Volume per atom and density of crystals of two elements

I ran PBEsol calculations in CP2K 2026.2 for 8 crystals of two elements and collected their volume per atom and density in the table below. The mean atomic mass in the table is not a calculated result. It follows directly from the chemical formula.

```
crystal	structure	volume per atom (Å³)	density (g/cm³)	mean atomic mass (u)
CrBr2	P-1	26.90	4.36	71
TiSi	Cmmm	14.23	4.43	38
ZnSe	zinc blende	22.76	5.27	72
TiO	CsCl type	8.96	5.92	32
SnO	P4/nmm	18.43	6.07	67
MoSe2	P6_3/mmc	20.76	6.77	85
TlF	C2/m	21.28	8.71	112
TaRu	P4/mmm	15.52	15.09	141
```

The density ranges from 4.36 g/cm³ for CrBr2 to 15.09 g/cm³ for TaRu. Sorting the table by mean atomic mass puts most crystals in a similar order by density, so a higher mean atomic mass usually means a higher density. Not every crystal fits. Compared with TiO, CrBr2 has a higher mean atomic mass (71 u versus 32 u) but a lower density (4.36 g/cm³ versus 5.92 g/cm³). CrBr2 is the less dense of the two even though its atoms are heavier. The reason is its volume per atom, which is 26.90 Å³ for CrBr2 and 8.96 Å³ for TiO.